### Results for point defects in crystals that contain niobium: density of states near the Fermi level, distance to the site's neighbours and change in volume per atom

Listed below are the density of states near the Fermi level, distance to the site's neighbours and change in volume per atom of 16 point defects in crystals that contain niobium. The numbers come from calculations with PBEsol as the method and VASP as the code.

| crystal | crystal structure | defect | DOS within 0.4 eV of the Fermi level (states/eV per atom) | mean distance to neighbours (Å) | change in volume (%) |
|---|---|---|---|---|---|
| NbCrO4 | I-4m2 | 12.5% N | 0.358 | 1.9215 | -0.6 |
| Ti2NbN3 | Pmmm | 16.7% C | 0.406 | 2.1259 | 0.9 |
| Nb2N | P-31m | 16.7% Ta | 0.406 | 2.1384 | -0.1 |
| Ta3Nb5N8 | P3m1 | 12.5% C | 0.222 | 2.2134 | 0.7 |
| Ti2Ta2NbC5 | R3m | 16.7% Hf | 0.288 | 2.2396 | 0.7 |
| Ta4NbC5 | R-3m | 6.67% B | 0.321 | 2.2445 | 0.5 |
| TaNbN2 | P-3m1 | 4.17% O | 0.291 | 2.2645 | 0.0 |
| TaNbC2 | R-3m | 6.25% N | 0.330 | 2.2681 | -0.2 |
| Hf4Nb2CN5 | P-3m1 | 20% O | 0.288 | 2.2742 | 0.2 |
| Nb4InC3 | P6_3/mmc | 12.5% Zr | 0.264 | 2.3082 | 1.5 |
| Nb3CN2 | P-6m2 | Sb-doped, cell of 24 atoms | 0.386 | 2.3790 | 2.2 |
| Nb3B2 | P4/mbm | Ta-doped, cell of 30 atoms | 0.322 | 2.4481 | 0.0 |
| TaNbRu2 | P4/mmm | W-doped, cell of 32 atoms | 0.858 | 2.6422 | -0.2 |
| TaNbAl6 | P4/mmm | Ti-doped, cell of 32 atoms | 0.204 | 2.8036 | 0.0 |
| Ta3Nb3CN5 | P4mm | 10% Se | 0.415 | 2.8374 | 13.6 |
| TiNbAlC | P-6m2 | Cd-doped, cell of 32 atoms | 0.354 | 2.9867 | 1.1 |

Between the density of states near the Fermi level and the change in volume per atom, no consistent trend can be seen here. Of all crystals in the table, W-doped TaNbRu2 has the highest density of states near the Fermi level, at 0.858 states/eV per atom, and Ti-doped TaNbAl6 the lowest, at 0.204 states/eV per atom.